We ran PBE calculations in Quantum ESPRESSO for 15 crystals of space group P-6m2 and report their elastic constant C44 and formation energy in the following table.

| crystal | C44 (GPa) | formation energy (eV/atom) |
|---|---|---|
| La2Se2S | 5.7 | −1.8095 |
| Cs3BrCl2 | 5.7 | −1.9458 |
| Rb3BrCl2 | 6.8 | −1.9112 |
| Tl3ICl2 | 6.9 | −0.9334 |
| Y2Te2Se | 10.0 | −1.3847 |
| Y2Te2S | 11.1 | −1.5018 |
| KPb2PCl2 | 15.0 | −0.9385 |
| Ba3Se2S | 20.0 | −2.0301 |
| Sr3Se2S | 24.7 | −2.0346 |
| SiSn | 27.3 | 0.1460 |
| SiGe | 43.4 | 0.0312 |
| ScBe2N2Cl | 49.6 | −1.1091 |
| ScGaIn2O6 | 72.5 | −2.0631 |
| AlGaIn2O6 | 97.5 | −1.9702 |
| SiC | 106.2 | −0.0899 |

We see no clear connection between the formation energy and the elastic constant C44 among these crystals. With −2.0346 eV/atom and −2.0631 eV/atom, Sr3Se2S and ScGaIn2O6 are nearly equal in formation energy, yet the elastic constant C44 is 24.7 GPa for Sr3Se2S and 72.5 GPa for ScGaIn2O6. Splitting the table helps here: 3 crystals contain silicon, with a mean elastic constant C44 of 59.0 GPa, while the other crystals average 27.1 GPa.